Zirconium-doped crystals, computed distance to the site's neighbours, change in volume per atom and substitution energy

The table lists the distance to the site's neighbours, change in volume per atom and substitution energy of 12 zirconium-doped crystals, calculated with r2SCAN+D3(BJ) in VASP.

```
crystal      crystal structure                      defect  mean distance to neighbours (Å)  change in volume (%)  substitution energy (eV)
Ta2Se                   P4/nmm  Zr-doped, cell of 24 atoms                             3.05                   0.7                     0.102
HfTaTe4                  P-3m1  Zr-doped, cell of 24 atoms                             2.87                  -0.1                    -0.215
TiTe2                CdI2 type  Zr-doped, cell of 27 atoms                             2.86                   1.7                    -0.533
Hf4Te3Se3S2               P3m1  Zr-doped, cell of 36 atoms                             2.78                   0.1                    -0.129
PtSnSe4                   P2/m  Zr-doped, cell of 24 atoms                             2.70                   0.3                    -2.543
Hf2Se3S                   P3m1  Zr-doped, cell of 24 atoms                             2.68                   0.3                    -0.019
TiSe2                CdI2 type  Zr-doped, cell of 27 atoms                             2.65                   2.0                    -0.599
TiS3                    P2_1/m  Zr-doped, cell of 32 atoms                             2.61                   1.8                    -1.002
TiSnSeS3                  P3m1  Zr-doped, cell of 36 atoms                             2.61                   1.3                    -0.887
TiSn2S6                  P-3m1  Zr-doped, cell of 36 atoms                             2.56                   0.1                    -3.184
HfSnS4                    P3m1  Zr-doped, cell of 24 atoms                             2.56                   0.3                     0.086
HfIN                      R-3m  Zr-doped, cell of 24 atoms                             2.18                   0.3                     0.039
```

- For Zr-doped Ta2Se the distance to the site's neighbours is 3.05 Å, the largest distance to the site's neighbours listed. For Zr-doped HfIN it is 2.18 Å, the smallest distance to the site's neighbours listed.
- Sorting by the distance to the site's neighbours gives no recognizable order in the substitution energy.
- For Zr-doped PtSnSe4 and Zr-doped Hf2Se3S the distance to the site's neighbours agrees closely (2.70 Å, 2.68 Å), while the substitution energy differs clearly (-2.543 eV, -0.019 eV).
- The 3 crystals that contain tellurium have a mean distance to the site's neighbours of 2.84 Å, the others one of 2.62 Å.

Defects are neutral. Energies refer to atoms exchanged with the pure elements.